Data set of crystals of space group P1: estimated Vickers hardness, transverse speed of sound and formation energy

For 9 crystals of space group P1 we calculated the estimated Vickers hardness, transverse speed of sound and formation energy with PET-OMat-S+D3(BJ), using UPET, and collected the results in the table below.

```json
[
  {"crystal": "In7Sb3As3P", "estimated Vickers hardness (GPa)": 3.45, "transverse speed of sound (km/s)": 2.04, "formation energy (eV/atom)": -0.099},
  {"crystal": "AlGa2In3As6", "estimated Vickers hardness (GPa)": 4.50, "transverse speed of sound (km/s)": 2.40, "formation energy (eV/atom)": -0.237},
  {"crystal": "Al5Ga3Sb7As", "estimated Vickers hardness (GPa)": 4.48, "transverse speed of sound (km/s)": 2.52, "formation energy (eV/atom)": -0.092},
  {"crystal": "Ga5Sb3AsP", "estimated Vickers hardness (GPa)": 5.25, "transverse speed of sound (km/s)": 2.56, "formation energy (eV/atom)": -0.171},
  {"crystal": "AlGaInAs3", "estimated Vickers hardness (GPa)": 4.93, "transverse speed of sound (km/s)": 2.58, "formation energy (eV/atom)": -0.282},
  {"crystal": "Ga5Sb2AsP2", "estimated Vickers hardness (GPa)": 5.84, "transverse speed of sound (km/s)": 2.76, "formation energy (eV/atom)": -0.227},
  {"crystal": "Ga4InAs2P3", "estimated Vickers hardness (GPa)": 6.04, "transverse speed of sound (km/s)": 2.90, "formation energy (eV/atom)": -0.314},
  {"crystal": "Ga5SbAsP3", "estimated Vickers hardness (GPa)": 6.54, "transverse speed of sound (km/s)": 3.01, "formation energy (eV/atom)": -0.296},
  {"crystal": "Al7Sb3As3P", "estimated Vickers hardness (GPa)": 5.38, "transverse speed of sound (km/s)": 3.04, "formation energy (eV/atom)": -0.263}
]
```

As a rule, the formation energy is lower where the estimated Vickers hardness is higher. This is a tendency, not a strict law. Ga5Sb2AsP2 and AlGaInAs3 are an example where the tendency fails: the estimated Vickers hardness of Ga5Sb2AsP2 is higher (5.84 GPa against 4.93 GPa), and still its formation energy, -0.227 eV/atom, is higher than the -0.282 eV/atom found for AlGaInAs3. Of the crystals listed, Al5Ga3Sb7As has the highest formation energy (-0.092 eV/atom) and Ga4InAs2P3 the lowest (-0.314 eV/atom).